Density of states near the Fermi level and work function in a set of films with (10-10) faces that contain phosphorus

For 13 films with (10-10) faces that contain phosphorus, the density of states near the Fermi level and work function were calculated with PBE, using VASP, and are listed in the table.

| crystal | crystal structure | film | DOS within 0.2 eV of the Fermi level (states/eV per atom) | work function (eV) |
|---|---|---|---|---|
| AlIn2P3(10-10) | P-3m1 | 9.9 Å | 0.263 | 4.355 |
| InP(10-10) | – | 10 Å, P at the surface | 0.485 | 5.318 |
| Pd3P2Te4(10-10) | – | 11 Å, P at the surface | 0.485 | 5.141 |
| HfMoP(10-10) | P-62m | 18.0 Å | 0.497 | 3.897 |
| Mn3Bi2P(10-10) | – | 11 Å, P at the surface | 0.500 | 4.585 |
| Mo5AsP4(10-10) | – | 14 Å, As at the surface | 0.523 | 4.591 |
| MoP(10-10) | – | 14 Å, P at the surface | 0.528 | 4.766 |
| Mo4PC3(10-10) | – | 10 Å, P at the surface | 0.536 | 4.981 |
| NiMoP2(10-10) | P6_3/mmc | 8.7 Å | 0.554 | 4.935 |
| Mo5P4C(10-10) | – | 14 Å, C at the surface | 0.590 | 4.245 |
| Cr3Sb2P(10-10) | – | 10 Å, P at the surface | 0.603 | 4.608 |
| VP(10-10) | NiAs type | 13.6 Å | 0.864 | 4.771 |
| RuMoP(10-10) | P-62m | 5.2 Å | 1.259 | 4.207 |

The density of states near the Fermi level ranges from 0.263 states/eV per atom for AlIn2P3(10-10) to 1.259 states/eV per atom for RuMoP(10-10). No clear trend links the density of states near the Fermi level to the work function in the data shown.